Collected below are 7 crystals that contain nitrogen and their Poisson's ratio, transverse speed of sound and density, each value the result of a MACE-MPA-0 calculation in MACE.

```
crystal	structure	Poisson's ratio	transverse speed of sound (km/s)	density (g/cm³)
Ni4N	P-43m	0.46	1.357	8.0
Hf4Cr2BN	P-3m1	0.31	1.944	11.0
ZrVN2	R-3m	0.31	3.813	6.8
Hf2VN3	P2/m	0.29	3.180	11.4
ZrHfTi2N4	Cccm	0.28	4.043	8.1
TiCrCN	Cm	0.26	4.677	6.0
BN	zinc blende	0.16	9.459	3.4
```

By and large, the higher the density, the lower the transverse speed of sound. The tendency has exceptions, among them Hf2VN3 and Ni4N. Although the density of Hf2VN3 is higher, at 11.4 g/cm³ against 8.0 g/cm³, its transverse speed of sound is higher: 3.180 km/s against 1.357 km/s. Hf2VN3 tops the list for density with 11.4 g/cm³, while BN comes last with 3.4 g/cm³. Among the 3 crystals that contain hafnium, the mean density is 10.2 g/cm³. For all the others it is 6.0 g/cm³.